The table lists formation energy and net spin moment per atom for 10 crystals that contain palladium, calculated with PBEsol in GPAW. Unlike the other columns, mean atomic mass needs no calculation beyond the formula.

\begin{tabular}{lrrr}
\hline
crystal & formation energy (eV/atom) & mean atomic mass (u) & net moment per atom (μB) \\
\hline
Fe9NiPd2 (P4/mmm) & 0.078 & 65 & 2.1 \\
Fe5Co2Pd2Pt (Amm2) & 0.023 & 81 & 1.8 \\
Fe2Co3Pd3 (P-4m2) & 0.011 & 76 & 1.5 \\
Co2Pd (CdI2 type) & 0.084 & 75 & 1.3 \\
MnPdGe (P-62m) & -0.281 & 78 & 1.1 \\
Fe6PdSn4 (R-3m) & 0.018 & 83 & 1.1 \\
TiCu2Pd (P4/mmm) & -0.126 & 70 & 0.3 \\
Co3Pd3Si2Ge (P-6) & -0.468 & 69 & 0.2 \\
TiV3Pd4Si4 (Pm) & -0.640 & 62 & 0.2 \\
CrFePdPt (Pmm2) & -0.109 & 102 & 0.0 \\
\hline
\end{tabular}

A higher formation energy is mostly found in crystals whose net spin moment per atom is larger. The trend fails for Fe5Co2Pd2Pt against Co2Pd. Net spin moment per atom: 1.8 μB and 1.3 μB. Formation energy: 0.023 eV/atom and 0.084 eV/atom. So Fe5Co2Pd2Pt has the larger net spin moment per atom, yet its formation energy is lower. Of all crystals here, Fe9NiPd2 has the largest net spin moment per atom and CrFePdPt the smallest.